The table lists 11 point defects in crystals that contain sulfur together with their maximum shift of a host atom and defect formation energy, as calculated with rVV10 in the unnamed code.

```
crystal      crystal structure                                               defect  max. shift of a host atom (Å)  defect formation energy (eV)
ZrSnS4                    P2/m                         Zr vacancy, cell of 23 atoms                          0.859                         6.391
Zr2Hf3Se7S3               P3m1           Zr vacancy (site 1 of 2), cell of 59 atoms                          0.886                         5.552
Nb2Sn2SeS7                P3m1  Nb vacancy (next to 3 S and 3 Se), cell of 35 atoms                          0.505                         3.662
Hf5Se9S                   P3m1           Se vacancy (site 5 of 9), cell of 44 atoms                          0.352                         3.530
Pt3SnSe4S4                P2/m     S-on-Pt antisite (site 3 of 3), cell of 24 atoms                          0.101                         2.407
Ge7SnSe7S                   Pm                    Ge interstitial, cell of 33 atoms                          1.415                         1.619
TaS2                       R3m            S vacancy (site 2 of 4), cell of 23 atoms                          0.493                         1.244
NiPS3                     C2/m            S vacancy (site 2 of 2), cell of 29 atoms                          0.329                         1.224
Hf2SnSe3S3                P3m1     Se-on-S antisite (site 1 of 3), cell of 63 atoms                          0.036                         0.623
MoSnSe2S2                 P3m1   Se-on-Sn antisite (next to 6 Se), cell of 36 atoms                          0.333                         0.077
TaWMo2S8                  Pmm2    Ta-on-Mo antisite (site 1 of 2), cell of 24 atoms                          0.033                        -0.421
```

On the whole, the defect formation energy follows the maximum shift of a host atom upward, although some crystals may not fit the trend. Compare the Ge interstitial in Ge7SnSe7S with the Nb vacancy in Nb2Sn2SeS7. The maximum shift of a host atom is larger for the Ge interstitial in Ge7SnSe7S (1.415 Å against 0.505 Å), but the defect formation energy of the Ge interstitial in Ge7SnSe7S is lower (1.619 eV against 3.662 eV). The S-on-Pt antisite in Pt3SnSe4S4 and the S vacancy in TaS2 break the tendency too, since the S vacancy in TaS2 reaches the larger maximum shift of a host atom (0.493 Å against 0.101 Å) but ends up with the lower defect formation energy (1.244 eV against 2.407 eV). The maximum shift of a host atom is largest for the Ge interstitial in Ge7SnSe7S and smallest for the Ta-on-Mo antisite in TaWMo2S8, with values of 1.415 Å and 0.033 Å.

Defects are taken as neutral throughout, and atoms are exchanged with the pure elements when computing their energies.